For 12 crystals that contain silicon, we calculated the elastic constant C11, basal-plane Drude plasma energy and elastic constant C33 with PBEsol, using the unnamed plane-wave code. The results are collected in the table below.

| crystal | structure | C11 (GPa) | basal-plane Drude plasma energy (eV) | C33 (GPa) |
|---|---|---|---|---|
| W2Si3Ge | P4mm | 417.22 | 2.6 | 503 |
| TaWSiC | P3m1 | 359.88 | 4.0 | 490 |
| MoSi2C3 | P3m1 | 426.72 | 2.9 | 475 |
| TaSi2C3 | P3m1 | 415.05 | 2.6 | 436 |
| VSi2 | I4/mmm | 260.63 | 5.1 | 423 |
| TaSiC2 | R3m | 400.73 | 3.8 | 400 |
| NbSiC2 | R3m | 371.25 | 3.8 | 386 |
| RuSiGe | P4/nmm | 265.64 | 3.1 | 359 |
| ZrHfSiC | P4/mmm | 286.50 | 3.1 | 357 |
| HfTiSi | P4/nmm | 186.06 | 4.2 | 313 |
| ScIrSi3 | I4mm | 177.91 | 4.0 | 259 |
| SrMg2Si2 | P-3m1 | 51.98 | 4.3 | 50 |

With 260.63 GPa and 265.64 GPa, VSi2 and RuSiGe are nearly equal in elastic constant C11, yet the basal-plane Drude plasma energy is 5.1 eV for VSi2 and 3.1 eV for RuSiGe. In most cases, the crystal with the higher elastic constant C11 has the lower basal-plane Drude plasma energy. Compare TaWSiC and RuSiGe: TaWSiC has a higher elastic constant C11, 359.88 GPa against 265.64 GPa, and still its basal-plane Drude plasma energy of 4.0 eV is higher than the 3.1 eV of RuSiGe. VSi2 and ScIrSi3 are another exception. VSi2 has the higher elastic constant C11 (260.63 GPa against 177.91 GPa), yet its basal-plane Drude plasma energy is higher than that of ScIrSi3 (5.1 eV against 4.0 eV).